Formation energy, band gap and volume per atom of crystals of space group C2/c, calculated values

For 16 crystals of space group C2/c, we calculated the formation energy, band gap and volume per atom with PBEsol, using Quantum ESPRESSO. The results are given below.

```
crystal    formation energy (eV/atom)  band gap (eV)  volume per atom (Å³)
Y2ZrO5                         -3.583           4.27                14.045
Li2HfO3                        -2.889           4.38                 9.768
RbLiF2                         -2.841           6.38                15.539
Li2TiO3                        -2.729           2.48                 8.533
CaZnSi2O6                      -2.711           4.17                11.085
La2SeO6                        -2.448           3.28                14.108
ZnGeO3                         -1.615           1.83                11.156
ScSbS2                         -1.216           0.00                22.957
VAg3O4                         -1.115           0.79                14.010
CsReN2F2                       -1.110           1.15                18.616
Cu2PbO2                        -0.703           0.46                14.467
TiSiGe                         -0.576           0.00                14.622
Cu2PtO2                        -0.147           0.00                12.155
In2CuSn2                       -0.017           0.00                22.687
NiPd3                           0.037           0.00                13.714
Ni2Pd                           0.044           0.00                11.926
```

Of the crystals in the table, Ni2Pd has the highest formation energy (0.044 eV/atom) and Y2ZrO5 the lowest formation energy (-3.583 eV/atom). A larger band gap is, in most cases, accompanied by a lower formation energy. The trend does not hold for Cu2PbO2 and ScSbS2. Although the band gap of Cu2PbO2 is larger (0.46 eV compared with 0.00 eV), its formation energy is higher, at -0.703 eV/atom against -1.216 eV/atom. A second exception is found for RbLiF2 and Y2ZrO5. RbLiF2 has the larger band gap of the two (6.38 eV against 4.27 eV), yet its formation energy is higher than that of Y2ZrO5 (-2.841 eV/atom against -3.583 eV/atom). The mean formation energy is -2.820 eV/atom among the 3 crystals that contain lithium and -1.166 eV/atom among the rest.